**Results for crystals of space group P3m1: effective electron mass and effective hole mass**

For 7 crystals of space group P3m1, the effective electron mass and effective hole mass were calculated with r2SCAN+D3(BJ) using GPAW 26.7.0. The results are tabulated below. The calculations started from structures already relaxed with r2SCAN. The column for mean atomic mass came from the chemical formula alone, not from any calculation.

```
crystal	electron mass (mₑ)	hole mass (mₑ)	mean atomic mass (u)
Zn2TeSe	0.132	0.28	84
Zn4TeSe2S	0.144	0.32	72
Al2SbAs	0.170	0.29	63
Al2Ga4As3P3	0.151	0.26	54
LiSbS2	0.889	0.17	48
Al6SbAs3P2	0.387	0.30	48
Al3As2P	0.322	0.30	44
```

At the top of the range for effective hole mass stood Zn4TeSe2S with 0.32 mₑ, and at the bottom stood LiSbS2 with 0.17 mₑ. The effective hole mass and the effective electron mass did not follow each other in any clear way here.